### Table of defect formation energy and maximum shift of a host atom for point defects in crystals that contain carbon

The following entries cover 20 point defects in crystals that contain carbon. Their defect formation energy and maximum shift of a host atom are calculated values, obtained with PET-OMat-S+D3(BJ) in UPET 0.3.1.

```
crystal	crystal structure	defect	defect formation energy (eV)	max. shift of a host atom (Å)
Si4SnC5	R3m	H interstitial, cell of 41 atoms	0.9	0.19
Si2SnC3	Cm	Si vacancy (site 1 of 4), cell of 23 atoms	6.5	0.87
LiC	Immm	H interstitial, −1.2% biaxial strain in the (001) plane, cell of 33 atoms	0.6	0.26
HfSiC2	R3m	Si-on-Hf antisite, cell of 28 atoms	-0.1	0.23
Al2CS	R3m	Al vacancy (3-fold site), −2% biaxial strain in the (0001) plane, cell of 27 atoms	6.1	0.19
SnC	P6_3mc	Sn interstitial, cell of 37 atoms	7.7	1.67
Sr2Li2TeC	Pmn2_1	Li vacancy (11-fold site), cell of 23 atoms	1.2	0.21
Si3PbC4	Pmm2	C vacancy (next to 2 Si), cell of 31 atoms	0.3	0.23
Si5SnC6	P3m1	C vacancy (site 3 of 6), cell of 47 atoms	3.7	0.07
Si6GeC5	P31m	Si-on-C antisite (site 2 of 2), cell of 36 atoms	1.9	0.32
Si3SnC4	P3m1	Sn vacancy, −1.5% biaxial strain in the (0001) plane, cell of 31 atoms	3.8	0.19
Ga2CS	Cm	S-on-C antisite, +3.6% biaxial strain in the (10-10) plane, cell of 32 atoms	-1.8	0.44
Si4PbC5	I-4	Si vacancy, cell of 29 atoms	7.8	0.25
GeSiC2	P-4m2	Si-on-C antisite, cell of 32 atoms	2.9	0.25
SiSnC2	P3m1	Sn vacancy (site 1 of 2), cell of 31 atoms	5.3	0.15
Si7SnC8	Pm	C-on-Si antisite (site 5 of 7), cell of 32 atoms	4.3	0.22
TiSiC2	P3m1	Si vacancy, cell of 35 atoms	4.4	2.09
Ge2CO2	I-4m2	Ge vacancy, cell of 24 atoms	7.8	0.54
Na2Sr2CS	P-6	Na vacancy (6-fold site), cell of 35 atoms	0.4	0.28
C	diamond	C interstitial, cell of 33 atoms	10.0	0.62
```

Of the crystals listed, the C interstitial in C has the highest defect formation energy, at 10.0 eV, and the S-on-C antisite in Ga2CS the lowest, at -1.8 eV. Across the table, the defect formation energy does not follow the maximum shift of a host atom in any evident way. The energies given are for neutral defects, with atoms added or removed by exchange with the pure elements.